Calculated band gap and maximum zone-centre phonon frequency without LO shift of crystals that contain tin

The values below are calculated, not measured. They give the band gap and maximum zone-centre phonon frequency without LO shift of 15 crystals that contain tin, from AM05 runs in VASP 6.6.1. The mean atomic mass is not a calculated result. It follows from the formula.

```
crystal	structure	band gap (eV)	mean atomic mass (u)	max. phonon at Γ, no LO shift (cm⁻¹)
SnSe2	I-42d	1.38	92.22	240.00
SnS	rock salt	0.00	75.38	37.87
TiGe2SnO6	P4/mmm	1.49	40.78	807.46
Si7Sn	Pm	0.00	39.41	495.90
TiSnPb2O6	P4/mmm	1.79	67.70	739.74
HfSnC2	P-4m2	0.55	80.31	672.00
Ca2TiSnO6	P4/mmm	1.74	34.27	806.28
SnPb3Te4	C2/m	0.45	156.34	107.48
SnO2	rutile	0.92	50.24	743.36
RhSn	NiAs type	0.00	110.81	210.02
GeSn	zinc blende	0.00	95.67	227.94
Mg2Sn	antifluorite	0.00	55.77	215.50
TiSn	NiAs type	0.00	83.29	278.42
SnSe	rock salt	0.00	98.84	35.06
La3SnO	Pm-3m	0.00	110.29	360.12
```

The table shows a trend. When the band gap is larger, the maximum zone-centre phonon frequency without LO shift is mostly higher too. Si7Sn and SnPb3Te4 are a counterexample. With 0.45 eV against 0.00 eV, SnPb3Te4 has the larger band gap. But its maximum zone-centre phonon frequency without LO shift is lower: 107.48 cm⁻¹, against 495.90 cm⁻¹ for Si7Sn. Of all crystals here, TiGe2SnO6 has the highest maximum zone-centre phonon frequency without LO shift. Its value is 807.46 cm⁻¹. The lowest maximum zone-centre phonon frequency without LO shift belongs to SnSe, with 35.06 cm⁻¹. Split the table in two. The 5 crystals that contain oxygen have a mean maximum zone-centre phonon frequency without LO shift of 691.39 cm⁻¹. The remaining ones average 252.02 cm⁻¹.